## Calculated electron affinity, ionisation energy and mean nearest-neighbour distance of films with (110) faces

Each of the 10 films with (110) faces in the table was calculated with PBEsol using the unnamed code, and the columns give their electron affinity, ionisation energy and mean nearest-neighbour distance.

| crystal | crystal structure | film | electron affinity (eV) | ionisation energy (eV) | mean nearest-neighbour distance (Å) |
|---|---|---|---|---|---|
| AlGaInAs3(110) | C222_1 | 5.5 Å | 4.2 | 4.23 | 2.457 |
| GaInP2(110) | Pmn2_1 | 7.1 Å | 3.5 | 4.45 | 2.413 |
| PaYO4(110) | I4_1/amd | 5.7 Å | 1.7 | 4.64 | 2.164 |
| GaAlSb2(110) | I-42d | 13.0 Å | 4.1 | 4.67 | 2.644 |
| CdGeAs2(110) | I-42d | 8.4 Å | 4.4 | 4.98 | 2.460 |
| MgZnTe2(110) | I-42d | 15.5 Å | 3.5 | 5.49 | 2.645 |
| TaCrO4(110) | I4_1md | 4.6 Å | 5.0 | 5.74 | 1.865 |
| SrPbF4(110) | – | 8 Å, Pb at the surface | 1.8 | 6.17 | 2.396 |
| SrF2(110) | fluorite | 6.1 Å | 0.9 | 6.29 | 2.429 |
| SiO2(110) | C222_1 | 13.0 Å | 4.8 | 6.49 | 1.588 |

Of the crystals listed, TaCrO4(110) has the largest electron affinity, 5.0 eV, and SrF2(110) the smallest, 0.9 eV. For these crystals, the electron affinity and the mean nearest-neighbour distance appear to be unrelated.